Below are the change in volume per atom, maximum gap near the Fermi level, maximum atomic spin moment and distance to the site's neighbours of 8 magnesium-doped crystals, all calculated with r2SCAN using VASP 6.6.1.

```
crystal  crystal structure                      defect  change in volume (%)  max. gap near the Fermi level (eV)  max. spin moment of an atom (μB)  mean distance to neighbours (Å)
TiVO3                  R3c  Mg-doped, cell of 40 atoms                −0.103                               0.453                               2.2                            2.071
ScAlN2                  Cm  Mg-doped, cell of 24 atoms                −0.623                               3.182                               0.4                            2.083
SiC            zinc blende  Mg-doped, cell of 54 atoms                 1.293                               0.966                               0.2                            2.097
LaAlO3                Cmcm  Mg-doped, cell of 30 atoms                 0.482                               4.720                               0.2                            1.931
YTaO4                 C2/c  Mg-doped, cell of 24 atoms                −1.778                               4.435                               0.2                            2.357
Li3SbS3                R-3  Mg-doped, cell of 28 atoms                −6.064                               2.055                               0.2                            2.651
Al5InN6                 Cm  Mg-doped, cell of 36 atoms                 1.160                               3.034                               0.1                            2.064
SrTiO3    cubic perovskite  Mg-doped, cell of 35 atoms                 1.310                               2.620                               0.1                            2.030
```

In this set, Mg-doped SrTiO3 has the largest change in volume per atom and Mg-doped Li3SbS3 the smallest change in volume per atom, with values of 1.310 % and −6.064 %. Where the distance to the site's neighbours is larger, the change in volume per atom is mostly smaller. Mg-doped SiC does not follow this: its distance to the site's neighbours is larger than that of Mg-doped TiVO3 (2.097 Å against 2.071 Å), yet its change in volume per atom is larger (1.293 % against −0.103 %).